Using VASP 6.6.1 with r2SCAN+rVV10, the band gaps were calculated for 8 crystals that contain silicon. The table below shows what came out. The crystal structures used here were relaxed beforehand with a different method, PBE+D3(BJ). We should keep in mind that the mean atomic mass is not a calculated result. It is simply read off from the formula.

```
crystal            mean atomic mass (u)  band gap (eV)
Si3Bi2O9 (P6_3/m)                    46           3.96
Si2CO2 (I-4m2)                       20           3.19
SiS2 (Ibam)                          31           2.95
ZnSiN2 (R3m)                         30           1.05
SiPbP2 (P3m1)                        74           0.35
SiSnSe3S (P3m1)                      69           0.18
ZnSiPbS4 (R3m)                       61           0.00
SiSnTe2S2 (Pm)                       78           0.00
```

In this table, a larger band gap mostly comes with a lower mean atomic mass. We should read this as a tendency, since not every pair of crystals follows it. We can see an exception when we compare Si3Bi2O9 with ZnSiN2. Si3Bi2O9 has the larger band gap (3.96 eV against 1.05 eV), and yet its mean atomic mass of 46 u is higher than the 30 u of ZnSiN2.